**Table of maximum gap near the Fermi level and maximum atomic spin moment for point defects in crystals that contain oxygen**

Calculated values of maximum gap near the Fermi level and maximum atomic spin moment are tabulated for 18 point defects in crystals that contain oxygen. The method is LDA+U and the program SIESTA. The geometries used here come from relaxations with r2SCAN.

```
crystal    crystal structure                        defect  max. gap near the Fermi level (eV)  max. spin moment of an atom (μB)
MgMnO2                  C2/m    Cr-doped, cell of 32 atoms                                1.13                             4.595
MnAl2O4               spinel    Cu-doped, cell of 28 atoms                                3.00                             4.463
CoCO3                   R-3c    Cd-doped, cell of 40 atoms                                1.67                             2.665
YCuO2                   R-3m    Co-doped, cell of 28 atoms                                2.11                             1.976
MgO                rock salt    Ni-doped, cell of 54 atoms                                3.47                             1.642
LiNbO3                   R-3    Ni-doped, cell of 40 atoms                                2.95                             1.516
YNbO4                   P2/c    Ti-doped, cell of 24 atoms                                1.61                             0.908
LiTaO3                   R3c    Zn-doped, cell of 40 atoms                                2.94                             0.725
Zr2HfTiO8              I-42m    Nb-doped, cell of 60 atoms                                2.97                             0.706
Mg3ZnO4                 C2/m    Cu-doped, cell of 32 atoms                                1.75                             0.652
PbTiO3                  P4mm                      16.7% Ga                                1.28                             0.498
BiVO4               I4_1/amd                         25% W                                2.40                             0.440
SrCu2O2             I4_1/amd                         25% N                                1.41                             0.352
ScInCu2O4              P-3m1     N-doped, cell of 32 atoms                                0.65                             0.264
AgReO4                I4_1/a  Ag vacancy, cell of 23 atoms                                2.29                             0.190
HfTiO4              P2_12_12    Ga-doped, cell of 24 atoms                                2.94                             0.170
TiZnO3                   R3c    In-doped, cell of 40 atoms                                3.06                             0.152
YVO4                I4_1/amd    Sn-doped, cell of 36 atoms                                3.06                             0.136
```

Across this table, the maximum gap near the Fermi level gives no clear guide to the maximum atomic spin moment. Of all the entries, Cr-doped MgMnO2 has the largest maximum atomic spin moment, at 4.595 μB. The smallest is that of Sn-doped YVO4, at 0.136 μB. A similar maximum gap near the Fermi level need not mean a similar maximum atomic spin moment: Cu-doped MnAl2O4 and Nb-doped Zr2HfTiO8 have maximum gaps near the Fermi level of 3.00 eV and 2.97 eV but maximum atomic spin moments of 4.463 μB and 0.706 μB.